## Calculated Young's modulus and band gap of crystals that contain scandium

The following table gives Young's modulus and band gap for 12 crystals that contain scandium. The values were obtained from PBEsol calculations performed with the unnamed code. Measured band gaps are usually larger than those calculated with PBEsol.

| crystal | structure | Young's modulus (GPa) | band gap (eV) |
|---|---|---|---|
| YScAlGaN4 | Cm | 178.25 | 1.2 |
| BaSc2B2O7 | R32 | 44.94 | 4.3 |
| YSc3InN5 | Imm2 | 318.55 | 0.5 |
| Sc2Al3GaN6 | C2/m | 396.98 | 1.6 |
| Ba2ScNbO6 | P4/mmm | 241.12 | 0.6 |
| YSc3N | Pm-3m | 65.86 | 0.0 |
| Y2ScCuAg2O6 | C2 | 97.18 | 2.3 |
| Sc3GaO | Pm-3m | 184.69 | 0.0 |
| YSc2AlN4 | I4/mmm | 342.12 | 0.3 |
| Sc2Al4FeGe2 | I4/mmm | 146.48 | 0.0 |
| ScInS2 | P6_3/mmc | 82.80 | 0.3 |
| Sc2GaCu | P4/mmm | 118.41 | 0.0 |

For the 4 crystals that contain oxygen, the band gap averages 1.8 eV. The remaining crystals average 0.5 eV. The band gap and the Young's modulus of these crystals do not appear to be related in any systematic way.